To get a feel for how such data can be read, we start from a table of 9 crystals that contain sulfur. Their band gaps were calculated with PBE in ABINIT. For these calculations we started from crystal structures that had been relaxed with PBEsol. We should keep in mind that the mean atomic mass is fixed by the formula and is therefore not a calculated result.

```
crystal    structure  band gap (eV)  mean atomic mass (u)
Al2S3             Cc          2.881                  30.0
Al2HgS4          I-4          2.246                  54.7
Al2S3             R3          1.967                  30.0
Si2SnS3O3         P1          1.933                  35.5
Zn2SeS        Pmn2_1          1.635                  60.4
Cu8SO3         P-42m          0.657                  49.0
CdZnS2         P-6m2          0.631                  60.5
BaAg2GeS4      I-42m          0.568                  69.2
CdPb3Se3S        R3m          0.430                 125.4
```

Reading down the column, we find that the band gap is largest for Al2S3 (Cc), at 2.881 eV, and smallest for CdPb3Se3S, at 0.430 eV. The band gap and the mean atomic mass generally move in opposite directions here: where the band gap is larger, the mean atomic mass is usually lower. The comparison of Al2HgS4 with Si2SnS3O3 goes against the trend. Although Al2HgS4 has the larger band gap of the two, 2.246 eV rather than 1.933 eV, its mean atomic mass is higher: 54.7 u against 35.5 u. Among the crystals listed, 3 contain aluminium. Their band gap averages 2.365 eV, compared with 0.976 eV for the others.